## A survey of density and volume per atom in crystals of space group Cmcm

Here we compare 10 crystals of space group Cmcm in terms of their density and volume per atom. The values were computed with PET-OMat-S+D3(BJ), using UPET 0.3.1. The mean atomic mass column needs no calculation, since it is fixed by the formula of each crystal.

```
crystal    density (g/cm³)  volume per atom (Å³)  mean atomic mass (u)
Na2Si2Se5             3.56                25.755                  55.2
CuBiSCl2              5.89                21.154                  75.1
SrBiBrO2              6.46                21.006                  81.7
SrBiClO2              6.04                20.018                  72.8
PbBiClO2              8.19                19.616                  96.7
La3ReO8               7.21                14.020                  60.9
CrSbO4                5.26                12.498                  39.6
MnSO4                 3.43                12.169                  25.2
CrAsO4                4.61                11.463                  31.8
CrPO4                 3.85                10.559                  24.5
```

There is a general tendency for the volume per atom to be larger where the mean atomic mass is higher. A counterexample is provided by PbBiClO2 and Na2Si2Se5. With a mean atomic mass of 96.7 u, PbBiClO2 lies above Na2Si2Se5 at 55.2 u, but its volume per atom, at 19.616 Å³, is smaller than the 25.755 Å³ found for Na2Si2Se5. The volume per atom spans a range from 10.559 Å³ for CrPO4 to 25.755 Å³ for Na2Si2Se5. A useful split is between the 3 crystals that contain chromium and the others. The mean volume per atom is 11.507 Å³ for the former and 19.105 Å³ for the latter.